Band gaps of crystals that contain tungsten

Below are TPSS values of band gaps for 10 crystals that contain tungsten, obtained with VASP. All crystal structures had been relaxed with r2SCAN+D3(BJ) prior to these calculations. Mean atomic masses derive from the chemical formulas, not from the calculations.

| crystal | structure | band gap (eV) | mean atomic mass (u) |
|---|---|---|---|
| Ta2WSe4S2 | P3m1 | 0.000 | 102.9 |
| TaWSe3S | Pm | 0.000 | 105.6 |
| WSe3 | P6/mmm | 0.000 | 105.2 |
| WSe3 | ReO3 type | 0.000 | 105.2 |
| WSe3 | P4/ncc | 0.436 | 105.2 |
| W3MoS12 | P4 | 0.876 | 64.5 |
| WS3 | P4/ncc | 0.895 | 70.0 |
| WMo3S8 | Imm2 | 0.917 | 60.7 |
| WMo3S12 | P4 | 0.933 | 53.5 |
| WMoS6 | P4cc | 0.941 | 59.0 |

A mean band gap of 0.087 eV holds for the 5 crystals that contain selenium, compared with 0.912 eV for the others. Band gap and mean atomic mass tend to move in opposite directions across the table. The trend does not hold for WSe3 (P4/ncc) and Ta2WSe4S2: with a larger band gap (0.436 eV against 0.000 eV), WSe3 (P4/ncc) has a higher mean atomic mass (105.2 u against 102.9 u).